Crystals that contain silver: bulk modulus, longitudinal speed of sound, density and Debye temperature

The table lists the bulk modulus, longitudinal speed of sound, density and Debye temperature of 10 crystals that contain silver, calculated with SevenNet-0 in SevenNet 0.13.0.

\begin{tabular}{lrrrrr}
\hline
crystal & structure & bulk modulus (GPa) & longitudinal speed of sound (km/s) & density (g/cm³) & elastic Debye temperature (K) \\
\hline
NaAgPdH4 & I-4m2 & 61.1 & 4.082 & 5.08 & 279 \\
NiCu2Ag & P2 & 129.6 & 4.318 & 9.26 & 266 \\
HfAg3 & Cu3Au type & 102.7 & 3.534 & 11.20 & 200 \\
Na3Ta2AgSb2O12 & R3 & 146.7 & 6.103 & 6.66 & 488 \\
CuAgHgSnSe4 & Aem2 & 43.9 & 2.994 & 6.08 & 128 \\
AlCuAg & P3m1 & 106.3 & 4.302 & 7.23 & 230 \\
AlAg & R-3m & 95.5 & 4.223 & 6.60 & 209 \\
Ba2Cu3AgO4 & C2/m & 61.9 & 3.908 & 5.97 & 246 \\
CuAgCl2 & P3m1 & 42.5 & 3.446 & 4.37 & 151 \\
Zn2InAgSe4 & I-42m & 48.0 & 3.553 & 5.29 & 184 \\
\hline
\end{tabular}

Of all entries, HfAg3 reaches the highest density with 11.20 g/cm³, while CuAgCl2 stays at 4.37 g/cm³, the lowest value listed. The bulk modulus and the density tend to rise together: where the bulk modulus is higher, the density is usually higher. Na3Ta2AgSb2O12 goes against this tendency. Its bulk modulus is higher than that of HfAg3 (146.7 GPa against 102.7 GPa), yet its density is lower (6.66 g/cm³ against 11.20 g/cm³).